Films that contain cadmium: calculated electron affinity, ionisation energy and minimum direct gap

The table below gives electron affinity, ionisation energy and minimum direct gap for 9 films that contain cadmium. All values were obtained from HSE06@PBE calculations carried out in GPAW 26.7.0. The geometries were taken from a preceding relaxation with r2SCAN.

```
crystal	crystal structure	film	electron affinity (eV)	ionisation energy (eV)	minimum direct gap (eV)
ZnCdTe2(010)	Cm	4.4 Å	2.985	5.85	2.86
Cd3Te2Se(010)	Imm2	6.7 Å	3.703	5.89	2.19
Cd2SeS(100)	Pmn2_1	6.4 Å	3.936	6.36	2.43
ZnCd2Se2S(100)	I-4m2	4.2 Å	3.457	6.32	2.86
MgCd5SeS5(10-10)	P31m	18.6 Å	4.175	6.68	2.51
Na4ZnCdS4(001)	I222	10.9 Å	2.429	5.57	3.14
MgCdSe2(11-20)	R3m	8.6 Å	3.764	6.57	2.81
Cd2HgTe2S(010)	Imm2	8.9 Å	4.288	5.73	1.44
ZnCd2TeSe2(11-20)	P3m1	6.6 Å	3.764	6.04	2.27
```

Of all entries, Na4ZnCdS4(001) shows the largest minimum direct gap and Cd2HgTe2S(010) the smallest, at 3.14 eV and 1.44 eV respectively. A larger electron affinity is mostly accompanied by a smaller minimum direct gap in this set, though not in every case. Compared with Cd3Te2Se(010), MgCd5SeS5(10-10) has a larger electron affinity (4.175 eV versus 3.703 eV) but a minimum direct gap that is larger (2.51 eV versus 2.19 eV), contrary to the general tendency.